The values below are minimum direct gap, effective electron mass, c-axis phonon-limited electron mobility at 300 K and density of 14 crystals that contain carbon, computed with r2SCAN as implemented in VASP. For the mobility, the bands were fitted to HSE06 in VASP, and the electron–phonon couplings come from a GGA in Quantum ESPRESSO.

| crystal | minimum direct gap (eV) | electron mass (mₑ) | c-axis phonon-limited electron mobility at 300 K (cm²/(V s)) | density (g/cm³) |
|---|---|---|---|---|
| B2TeC (I-42d) | 0.547 | 0.3 | 150 | 5.80 |
| B2SeC (I-42d) | 1.060 | 0.3 | 63 | 4.74 |
| Al2TeC (I-42d) | 1.075 | 0.3 | 387 | 4.31 |
| B2CS (I-42d) | 1.647 | 0.4 | 59 | 3.09 |
| SrAl2C2 (P-3m1) | 1.692 | 0.4 | 96 | 3.89 |
| Ti2CN4 (P-3m1) | 1.737 | 1.1 | 6 | 3.69 |
| Al2CS (P-4m2) | 1.760 | 0.3 | 842 | 2.68 |
| Al2CO (P-4m2) | 1.769 | 0.3 | 918 | 3.08 |
| InSiCN (P3m1) | 1.929 | 0.2 | 1143 | 5.56 |
| Al2CS (I-42d) | 2.067 | 0.3 | 325 | 2.68 |
| CaAl2C2 (P-3m1) | 2.211 | 0.4 | 70 | 3.02 |
| Al4C3 (R-3m) | 2.383 | 0.3 | 133 | 2.99 |
| Zr2CN4 (P-3m1) | 2.611 | 0.7 | 9 | 4.72 |
| Al2CO (I-42d) | 2.743 | 0.4 | 364 | 3.05 |

- Crystals with a higher c-axis phonon-limited electron mobility at 300 K mostly have a smaller effective electron mass, though not without exception.
- Against this tendency, Al2CO (I-42d) combines a higher c-axis phonon-limited electron mobility at 300 K than B2SeC (364 cm²/(V s) against 63 cm²/(V s)) with an effective electron mass that is larger (0.4 mₑ against 0.3 mₑ).
- The c-axis phonon-limited electron mobility at 300 K ranges from 6 cm²/(V s) for Ti2CN4 to 1143 cm²/(V s) for InSiCN.